The table below lists the calculated minimum direct gap and mean nearest-neighbour distance of 12 crystals of space group Imm2, obtained with LDA in VASP. The mean atomic mass is included for reference. It follows from the formula and is not an outcome of the calculations.

```
crystal     mean atomic mass (u)  minimum direct gap (eV)  mean nearest-neighbour distance (Å)
B3PN2                      15.24                    0.496                                1.631
B3SbP2                     36.02                    0.768                                1.985
Si3Ge                      39.22                    0.498                                2.350
Al2GaAsP2                  43.43                    1.445                                2.361
Ga3PN2                     44.69                    0.268                                2.001
Zn3SeS2                    56.54                    1.790                                2.314
BaSrPb2O6                  73.53                    0.449                                2.228
Al2GaSb3                   81.49                    0.957                                2.636
Mg2Pb3SeS4                 87.74                    0.946                                2.721
ZnCd2Te2S                  96.24                    0.516                                2.571
ZnCd2Te2Se                104.06                    0.542                                2.620
ZnCdHgTe3                 126.86                    0.223                                2.701
```

The largest mean nearest-neighbour distance in the table belongs to Mg2Pb3SeS4 (2.721 Å), and the smallest to B3PN2 (1.631 Å). The mean atomic mass and the mean nearest-neighbour distance tend to rise together, with a higher mean atomic mass generally accompanied by a larger mean nearest-neighbour distance. Still, there are departures from the trend, such as BaSrPb2O6 and Al2GaAsP2. Here BaSrPb2O6 has the higher mean atomic mass, at 73.53 u against 43.43 u, while its mean nearest-neighbour distance is smaller, at 2.228 Å against 2.361 Å.

As with any such study, the calculations do not show which of these crystals can be made, and some of them have only ever existed on paper.